# Crystals of space group P-3m1: density of states near the Fermi level and Fermi velocity

For 8 crystals of space group P-3m1, LDA calculations in VASP yield the density of states near the Fermi level and Fermi velocity shown in the table. We relax all structures with PBEsol before these calculations. The formula alone sets the mean atomic mass, so this column is not a calculated result.

| crystal | DOS within 0.2 eV of the Fermi level (states/eV per atom) | mean atomic mass (u) | mean Fermi velocity (×10⁵ m/s) |
|---|---|---|---|
| MnFeTe2 | 0.73 | 91.50 | 2.9 |
| CuAuSn2 | 0.32 | 124.48 | 11.4 |
| Nb2CN | 0.42 | 52.96 | 4.6 |
| CuAu2 | 0.28 | 152.50 | 11.5 |
| LiAuSn2 | 0.35 | 110.33 | 9.9 |
| CrPtTe2 | 0.67 | 125.57 | 4.7 |
| MnPdTe2 | 0.66 | 104.14 | 4.4 |
| HfTiN2 | 0.42 | 63.59 | 4.2 |

MnFeTe2 has the highest density of states near the Fermi level in the table, at 0.73 states/eV per atom, and CuAu2 the lowest, at 0.28 states/eV per atom. Crystals with a higher density of states near the Fermi level mostly have a lower Fermi velocity. Compare CrPtTe2 and HfTiN2. The density of states near the Fermi level of CrPtTe2 is higher, 0.67 states/eV per atom against 0.42 states/eV per atom, yet its Fermi velocity of 4.7 ×10⁵ m/s is higher than the 4.2 ×10⁵ m/s of HfTiN2.